### Calculated effective hole mass and minimum direct gap for crystals of three elements

Below are the effective hole mass and minimum direct gap of 6 crystals of three elements. None of these values is measured: each was calculated with PBEsol+D3(BJ), using GPAW. Each crystal structure was first relaxed with PBE, and the calculations were then performed on the relaxed structures.

```
crystal,hole mass (mₑ),minimum direct gap (eV)
Na4BrCl3 (I4/mmm),1.780,4.52
AlGa5N6 (Cm),0.440,2.09
Al4B3P7 (Cm),0.348,0.81
Al4GaP5 (I-4),0.312,1.95
AlInP2 (P-4m2),0.233,1.51
SrMg2Sb2 (P-3m1),0.220,1.50
```

The largest minimum direct gap here is that of Na4BrCl3, 4.52 eV, and the smallest is found for Al4B3P7, 0.81 eV. Crystals with a larger minimum direct gap tend to have a larger effective hole mass as well, although the trend is not perfect. AlInP2 and Al4B3P7 go against this tendency. The minimum direct gap is larger for AlInP2 (1.51 eV) than for Al4B3P7 (0.81 eV), whereas the effective hole mass of AlInP2, 0.233 mₑ, is smaller than that of Al4B3P7, 0.348 mₑ. Of the crystals in the table, 3 contain phosphorus. Their mean minimum direct gap is 1.42 eV, whereas that of the rest is 2.70 eV.